**Computed maximum zone-centre phonon frequency without LO shift, minimum optical phonon frequency, bulk modulus and Young's modulus for crystals of three elements**

All maximum zone-centre phonon frequency without LO shift, minimum optical phonon frequency, bulk modulus and Young's modulus values for the 8 crystals of three elements below were calculated in MACE at the MACE-MPA-0 level.

| crystal | max. phonon at Γ, no LO shift (cm⁻¹) | min. optical phonon at Γ (cm⁻¹) | bulk modulus (GPa) | Young's modulus (GPa) |
|---|---|---|---|---|
| ZrSnO4 (Cmmm) | 711 | 115.92 | 183 | 220.6 |
| HfRuB (P-62m) | 444 | 112.30 | 216 | 295.3 |
| Ta2MnFe (P4/mmm) | 255 | 97.44 | 242 | 263.3 |
| Zn2AgAu (P4/mmm) | 154 | 54.07 | 95 | 53.1 |
| HfNb2O6 (C222) | 659 | 51.14 | 50 | 28.6 |
| AlMo4Se8 (F-43m) | 316 | 48.53 | 83 | 95.3 |
| Ge2TeSe (P4/mmm) | 101 | −110.64 | 56 | 80.9 |
| VCdN2 (R-3m) | 482 | −158.88 | 174 | 125.7 |

There is a general tendency for the Young's modulus to be higher in crystals whose bulk modulus is higher. Ta2MnFe and HfRuB go against this: Ta2MnFe has the higher bulk modulus of the two (242 GPa against 216 GPa), yet its Young's modulus is lower (263.3 GPa against 295.3 GPa). The Young's modulus ranges from 28.6 GPa for HfNb2O6 up to 295.3 GPa for HfRuB. Negative values in the frequency column denote imaginary phonon modes. A structure with such a mode is not stable in the arrangement tabulated.